Here are 12 crystals that contain selenium together with their minimum direct gaps. These values are calculated, not measured: the method is G0W0@PBEsol, and the program is VASP 6.6.1. The atomic positions and cell shapes were taken from a relaxation with PBE+D3(BJ). Unlike the other columns, the mean atomic mass was not calculated with the method above but worked out from the formula.

```
crystal	structure	mean atomic mass (u)	minimum direct gap (eV)
Bi2Te2Se	R3m	150	0.6
BiSb3Te2Se4	Pm	115	0.4
Mo2Te3Se	P3m1	109	1.2
WMoSe3S	Cm	91	1.6
GaInSe2	R3m	86	1.1
SnSeS	C2/m	77	1.5
SnSeS	P3m1	77	1.8
GaSe	P-6m2	74	1.6
Sn2SeS3	P3m1	69	1.6
Ga4Se3S	P3m1	68	1.7
SiSe2	Ibam	62	3.1
Ga4SeS3	P3m1	57	2.3
```

As a rule, a larger minimum direct gap tends to come with a lower mean atomic mass in this table, though not in every case. An exception appears with SnSeS (P3m1) and Sn2SeS3. Although SnSeS (P3m1) has the larger minimum direct gap (1.8 eV against 1.6 eV), its mean atomic mass of 77 u is higher than the 69 u of Sn2SeS3.

The 3 crystals that contain tellurium have a mean minimum direct gap of 0.7 eV. For the others, the mean is 1.8 eV. The minimum direct gap ranges from 0.4 eV for BiSb3Te2Se4 up to 3.1 eV for SiSe2.